# A table of mean nearest-neighbour distance and density for crystals that contain indium

The following table collects mean nearest-neighbour distance and density for 19 crystals that contain indium. These are calculated values, obtained with r2SCAN using VASP.

| crystal | structure | mean nearest-neighbour distance (Å) | density (g/cm³) |
|---|---|---|---|
| Nb6InPt | P-4m2 | 2.65 | 10.037 |
| In6Pt | P4/mmm | 2.92 | 8.538 |
| InCu | WC type | 2.75 | 8.423 |
| Ga2In3Tl3C6 | Pm | 2.15 | 8.094 |
| InAgO2 | P6_3/mmc | 2.11 | 7.138 |
| In2NiO4 | spinel | 2.06 | 6.595 |
| Ga2InBi2P | I-4m2 | 2.63 | 6.576 |
| In6PN5 | Cm | 2.20 | 6.399 |
| In6AsP2N3 | P3m1 | 2.30 | 5.797 |
| GaIn4Sb5 | Imm2 | 2.77 | 5.573 |
| In2CdSnAs3P | Cc | 2.59 | 5.360 |
| Al2Ga5In3Sb10 | Pm | 2.68 | 5.297 |
| MgAlInO4 | Imma | 1.97 | 4.904 |
| Ga2In2SbP3 | Cmm2 | 2.48 | 4.853 |
| Al2In4Sb3P3 | P3m1 | 2.57 | 4.723 |
| Al4In3As6N | R3m | 2.42 | 4.659 |
| Al3Ga2InAs6 | P31m | 2.47 | 4.588 |
| Al3In | Cu3Au type | 2.96 | 4.420 |
| Al2In2SbP3 | Amm2 | 2.47 | 4.127 |

- Of all the crystals listed, Al3In has the largest mean nearest-neighbour distance, at 2.96 Å. The smallest mean nearest-neighbour distance belongs to MgAlInO4, at 1.97 Å.
- For these crystals the mean nearest-neighbour distance does not follow the density in any clear way.
- The density is almost the same for In2NiO4 and Ga2InBi2P, at 6.595 g/cm³ and 6.576 g/cm³. Their mean nearest-neighbour distances, 2.06 Å and 2.63 Å, differ clearly.